### Computed formation energy and density for crystals of space group R3m

Runs in VASP 6.6.1 with r2SCAN gave the formation energy and density of the 6 crystals of space group R3m listed in the table. Whether every one of these crystals can actually be made was not settled by the calculations, and some are known only on paper.

| crystal | formation energy (eV/atom) | density (g/cm³) |
|---|---|---|
| MgScGaO4 | −2.99 | 4.3 |
| MgSnO2 | −1.82 | 4.7 |
| TiNbSiC | −0.63 | 5.5 |
| Ga2PN | −0.31 | 4.9 |
| CdSiN2 | −0.24 | 5.7 |
| Al2In5Sb2N5 | −0.16 | 6.0 |

- The table showed a tendency for the formation energy to be higher in crystals whose density was higher.
- Against this tendency, the formation energy of TiNbSiC (−0.63 eV/atom) was lower than that of Ga2PN (−0.31 eV/atom), even though TiNbSiC had the higher density (5.5 g/cm³ against 4.9 g/cm³).
- Mean density: 5.5 g/cm³ for the 3 crystals that contain nitrogen, 4.8 g/cm³ for the others.
- Al2In5Sb2N5 came out with the highest density (6.0 g/cm³), while MgScGaO4 had the lowest density (4.3 g/cm³).